## On the Young's modulus, volume per atom and bulk modulus of crystals of the NiAs type that contain selenium

This section turns to 6 crystals of the NiAs type that contain selenium, whose Young's modulus, volume per atom and bulk modulus were computed with PET-OMat-S as implemented in UPET and are listed in the table that follows. The column of mean atomic masses stands apart from the rest, as these values follow from the formula rather than from the calculations.

| crystal | Young's modulus (GPa) | volume per atom (Å³) | mean atomic mass (u) | bulk modulus (GPa) |
|---|---|---|---|---|
| CdSe | 24.86 | 24.06 | 96 | 60.37 |
| ScSe | 105.49 | 21.05 | 62 | 81.60 |
| ZrSe | 208.56 | 19.97 | 85 | 122.32 |
| HfSe | 224.54 | 19.33 | 129 | 131.55 |
| FeSe | 54.73 | 16.82 | 67 | 102.79 |
| NiSe | 75.86 | 15.39 | 69 | 110.18 |

The highest Young's modulus in the table is found for HfSe, namely 224.54 GPa, and the lowest for CdSe, namely 24.86 GPa. The bulk modulus and the Young's modulus broadly move together in this set, so that crystals with a higher bulk modulus mostly show a higher Young's modulus as well. An exception can be seen in FeSe compared with ScSe, since FeSe has a higher bulk modulus (102.79 GPa as opposed to 81.60 GPa) but a lower Young's modulus (54.73 GPa as opposed to 105.49 GPa).